**Density, Young's modulus and elastic constant C12 of crystals of two elements**

This section reports calculated values of the density, Young's modulus and elastic constant C12 for 9 crystals of two elements. All calculations were carried out in UPET 0.3.1 at the PET-OMAD-S level.

```
crystal  structure  density (g/cm³)  Young's modulus (GPa)  C12 (GPa)
Li3As     P6_3/mmc             2.52                  69.79      17.22
Si9Sn          R3m             2.90                 104.11      51.25
LiBr      wurtzite             2.94                  14.82      16.60
LiZn2       P6/mmm             5.34                  79.14      34.12
In4Se3        R-3m             6.53                  46.16      34.64
Nb3C2       P4/mbm             8.52                 336.08     205.07
NiGe     CsCl type             8.62                   5.14     138.11
Ta5P6     P6_3/mcm            10.20                 174.85      66.11
Ta3Nb        Fm-3m            14.96                  65.93     154.15
```

The crystals Nb3C2 and LiBr mark the two ends of the range in elastic constant C12, with 205.07 GPa and 16.60 GPa, respectively. In general, the density is higher where the elastic constant C12 is higher. Against this tendency, Si9Sn has a higher elastic constant C12 than LiZn2 (51.25 GPa and 34.12 GPa) but a lower density (2.90 g/cm³ and 5.34 g/cm³). For the rest of the table the mean elastic constant C12 is 108.22 GPa, whereas for the 3 crystals that contain lithium it is 22.65 GPa.